Listed below are the effective electron mass and minimum direct gap of 11 crystals of three elements, as calculated with LDA in SIESTA. The calculations were carried out on structures that had already been relaxed with r2SCAN+D3(BJ). The mean atomic mass listed in the table is obtained from the formula alone, not from the calculations.

```
crystal  structure  electron mass (mₑ)  mean atomic mass (u)  minimum direct gap (eV)
Al4Se3S       P3m1               0.612                  47.1                    2.029
BiSBr         Pnma               0.358                 107.0                    1.814
HfSnS4       P-3m1               0.520                  70.9                    1.540
W4Se7S         R3m               0.543                 110.0                    1.510
PtSn2S6       C2/m               0.434                  69.4                    1.421
ScAuF4        Cmmm               0.674                  53.0                    1.000
H2C7S6         P-1               2.544                  18.6                    0.877
AlAuF4        Cmmm               0.742                  50.0                    0.797
GaB2N3         R32               0.790                  22.2                    0.754
CdSe4S      Pmn2_1               0.293                  76.7                    0.561
BiSbSe3       C2/m               0.135                 113.5                    0.339
```

When the crystals are compared by minimum direct gap, no consistent pattern in the effective electron mass emerges. Values of the minimum direct gap range from 0.339 eV for BiSbSe3 to 2.029 eV for Al4Se3S.